Computed band gap and formation energy of crystals of space group Imma that contain oxygen

I ran PBE calculations in GPAW 26.7.0 for 18 crystals of space group Imma that contain oxygen, and the table gives the resulting band gap and formation energy.

```
crystal    band gap (eV)  formation energy (eV/atom)
Y2ZrHfO7             3.1                     -3.5032
GeSnBi2O7            2.6                     -1.4272
Mg3ZnO4              2.4                     -2.3366
CaTiO3               2.2                     -3.1123
ZnAlInO4             2.0                     -1.9730
TaNbO5               1.8                     -2.7405
MgZnGeO4             1.8                     -1.8886
AlInO3               1.7                     -2.1605
MgZnSnO4             0.9                     -1.8186
Cd2SnO4              0.3                     -1.3127
BaPbO3               0.2                     -1.6854
CrFeCoO4             0.0                     -1.3161
Mg2NbO4              0.0                     -2.6262
NiCu2O4              0.0                     -0.5899
CsTeSeO6             0.0                     -0.9326
Cr2NiO4              0.0                     -1.5724
KTeSeO6              0.0                     -0.9281
RbTeSeO6             0.0                     -0.9353
```

A mean band gap of 0.0 eV is found for the 3 crystals that contain selenium, compared with 1.3 eV for the remainder. On the whole, the band gap runs against the formation energy: where the formation energy is higher, the band gap is usually smaller. This does not hold for GeSnBi2O7 and Mg2NbO4. Although the formation energy of GeSnBi2O7 is higher (-1.4272 eV/atom compared with -2.6262 eV/atom), its band gap is larger (2.6 eV compared with 0.0 eV). One should expect PBE band gaps to come out smaller than measured band gaps.